This page collects the calculated density and mean nearest-neighbour distance of 16 crystals of three elements, obtained with PBEsol in the unnamed code. Mean atomic masses come from the formulas, not from the calculations.

| crystal | structure | mean atomic mass (u) | density (g/cm³) | mean nearest-neighbour distance (Å) |
|---|---|---|---|---|
| ZrW3C4 | R-3m | 86.35 | 13.3 | 2.185 |
| LaAuSn | P6_3mc | 151.53 | 10.0 | 2.921 |
| Ta2Al3Ni | P6_3/mmc | 83.59 | 9.6 | 2.564 |
| Li2PtO2 | Immm | 48.19 | 7.7 | 1.952 |
| In4Sb3As | I-42m | 112.44 | 7.3 | 2.898 |
| BaTe2O6 | Cmcm | 54.28 | 6.2 | 2.017 |
| In5Bi2P3 | I-4m2 | 108.50 | 6.0 | 2.644 |
| ZnCdTe2 | P3m1 | 108.25 | 5.8 | 2.696 |
| Ti3CrN4 | P-6m2 | 31.45 | 5.7 | 2.076 |
| GaIn3Sb4 | P-43m | 112.65 | 5.7 | 2.730 |
| Si3Sn4C9 | P3m1 | 41.70 | 5.6 | 1.861 |
| NaBiS2 | P4/mmm | 74.02 | 5.5 | 2.748 |
| AlGa3Sb4 | Amm2 | 90.40 | 5.2 | 2.648 |
| Cd5Se2S3 | Cm | 81.62 | 5.2 | 2.543 |
| Rb2SnI6 | Fm-3m | 116.78 | 4.6 | 3.128 |
| TiSi3O8 | P3m1 | 21.68 | 1.9 | 1.628 |

The mean atomic mass says little about the density in this set of crystals. The density ranges from 1.9 g/cm³ for TiSi3O8 to 13.3 g/cm³ for ZrW3C4.